Below you find the density of states near the Fermi level, mean nearest-neighbour distance and formation energy for 6 crystals that contain gold. The numbers are calculated values. We used PBE+D4 in CP2K.

```
crystal  structure  DOS within 0.2 eV of the Fermi level (states/eV per atom)  mean nearest-neighbour distance (Å)  formation energy (eV/atom)
MgAuBi      P4/nmm                                                       0.30                                2.871                     −0.1961
AgAu2     P6_3/mmc                                                       0.25                                2.720                      0.0282
AlAu2     P6_3/mmc                                                       0.22                                2.665                     −0.2776
CuAu2     P6_3/mmc                                                       0.30                                2.623                      0.0241
AuSe3       P4/mmm                                                       0.44                                2.596                      0.0713
TlAuP2         R3m                                                       0.62                                2.447                      0.3007
```

Of all crystals here, TlAuP2 has the highest density of states near the Fermi level: 0.62 states/eV per atom. AlAu2 has the lowest density of states near the Fermi level: 0.22 states/eV per atom. Compare the formation energy with the density of states near the Fermi level. On the whole, a higher formation energy comes with a higher density of states near the Fermi level. The tendency does not always hold. For AgAu2 the formation energy is 0.0282 eV/atom, for MgAuBi it is −0.1961 eV/atom. The density of states near the Fermi level of AgAu2 is 0.25 states/eV per atom, which is lower than the 0.30 states/eV per atom of MgAuBi.